# Maximum zone-centre phonon frequency without LO shift, formation energy and density in crystals of space group Cmm2

The table lists the calculated maximum zone-centre phonon frequency without LO shift, formation energy and density of 7 crystals of space group Cmm2, obtained with SevenNet-0 in SevenNet 0.13.0.

```
crystal      max. phonon at Γ, no LO shift (cm⁻¹)  formation energy (eV/atom)  density (g/cm³)
HfTi2NbO8                                   661.9                      -3.028            5.888
SiGeSn2O8                                   793.1                      -1.845            6.054
TiIr2RuO8                                   668.8                      -1.389            8.376
Be3CdTe2S2                                  486.5                      -0.540            4.497
Ga3InSb2As2                                 195.5                      -0.204            5.263
Al5Cu4Ag3                                   355.7                      -0.114            6.426
Co13Rh3                                     283.5                       0.005            9.791
```

The maximum zone-centre phonon frequency without LO shift ranges from 195.5 cm⁻¹ for Ga3InSb2As2 to 793.1 cm⁻¹ for SiGeSn2O8. Crystals with a higher formation energy generally have a lower maximum zone-centre phonon frequency without LO shift.

The tendency does not hold for SiGeSn2O8 and HfTi2NbO8: the formation energy of SiGeSn2O8 is higher (-1.845 eV/atom against -3.028 eV/atom), while its maximum zone-centre phonon frequency without LO shift is higher (793.1 cm⁻¹ against 661.9 cm⁻¹). The 3 crystals that contain oxygen have a mean maximum zone-centre phonon frequency without LO shift of 707.9 cm⁻¹, the others one of 330.3 cm⁻¹.